For 7 crystals of space group C2/m, VASP 6.6.1 calculations at the r2SCAN0 level give the band gaps shown below. The structures used here were relaxed with r2SCAN+D3(BJ) in advance. The column of mean atomic mass follows directly from each formula.

| crystal | band gap (eV) | mean atomic mass (u) |
|---|---|---|
| Hf2TiS6 | 2.190 | 66.36 |
| Ga2S5 | 2.967 | 42.82 |
| BiI | 1.971 | 167.94 |
| Ga2Se5 | 2.664 | 76.33 |
| Ga2Se2S3 | 2.526 | 56.22 |
| BiCl | 1.801 | 122.22 |
| BiBr | 1.920 | 144.44 |

Crystals with a higher mean atomic mass mostly have a smaller band gap. Compare BiI with BiCl. With 167.94 u, BiI has the higher mean atomic mass (against 122.22 u), yet its band gap of 1.971 eV is larger than the 1.801 eV of BiCl. The 3 entries that contain gallium average 2.719 eV in band gap, against 1.970 eV for all other entries.